For 14 crystals that contain cadmium, the elastic constant C44 and shear modulus were calculated with MACE-MPA-0+D3(BJ) using MACE, and the results are given below.

```
crystal     structure  C44 (GPa)  shear modulus (GPa)
HfCdCl6            R3        5.2                  7.5
MnCdSe2           R3m        8.4                 10.6
MgCdSeS           R3m       12.0                 13.5
CdCu2GeTe4        I-4       20.1                 13.8
Al2CdTe4       spinel       27.7                 16.5
Zn3CdTe4        P-43m       25.6                 17.0
ZnCdSeS           R3m       14.6                 18.4
Zn3CdSe4        P-43m       31.2                 21.1
Sc2CdSnO6       P-3m1       17.5                 22.2
AlInCdO4          R3m       24.2                 39.0
CdSnO3            R32       48.6                 49.0
Al2CdSiO6       P-3m1       41.1                 52.0
MgTiCdSnO6         R3       51.1                 63.9
Cd2SiGeN4         I-4       99.0                 64.2
```

A higher shear modulus generally went together with a higher elastic constant C44. Against this tendency, the elastic constant C44 of Sc2CdSnO6 (17.5 GPa) was lower than that of Al2CdTe4 (27.7 GPa), even though its shear modulus was higher (22.2 GPa against 16.5 GPa). ZnCdSeS and CdCu2GeTe4 formed a further exception: ZnCdSeS had the higher shear modulus of the two (18.4 GPa against 13.8 GPa), yet its elastic constant C44 of 14.6 GPa was lower than the 20.1 GPa of CdCu2GeTe4. A similar shear modulus did not mean a similar elastic constant C44: MgTiCdSnO6 and Cd2SiGeN4 had 63.9 GPa and 64.2 GPa, yet 51.1 GPa and 99.0 GPa.